The following table gives 7 crystals that contain tantalum together with their band gaps, as obtained from G0W0@PBE calculations run in VASP. Before these calculations, the structures had been relaxed with another method, PBEsol. The mean atomic mass was not obtained from the calculations but simply worked out from each formula.

| crystal | structure | mean atomic mass (u) | band gap (eV) |
|---|---|---|---|
| TaTl3Se4 | I-43m | 138.7 | 2.8 |
| TaBiO4 | Cmmm | 75.7 | 2.6 |
| Ta2CuAgO6 | R32 | 62.9 | 1.5 |
| LiTa2AgO6 | R3 | 57.3 | 3.8 |
| ScTaO4 | P-4m2 | 48.3 | 3.8 |
| TaAlO4 | P2/c | 45.3 | 5.4 |
| TaAlO4 | Cmmm | 45.3 | 3.5 |

TaAlO4 (P2/c) stands out with the largest band gap in the table (5.4 eV), while the smallest band gap belongs to Ta2CuAgO6 (1.5 eV). A higher mean atomic mass and a smaller band gap tend to go together in these crystals, even if not every crystal fits the pattern. Not every pair follows this pattern. Compare TaTl3Se4 and Ta2CuAgO6: TaTl3Se4 has the higher mean atomic mass, 138.7 u to 62.9 u, and still its band gap, 2.8 eV, is larger than the 1.5 eV of Ta2CuAgO6.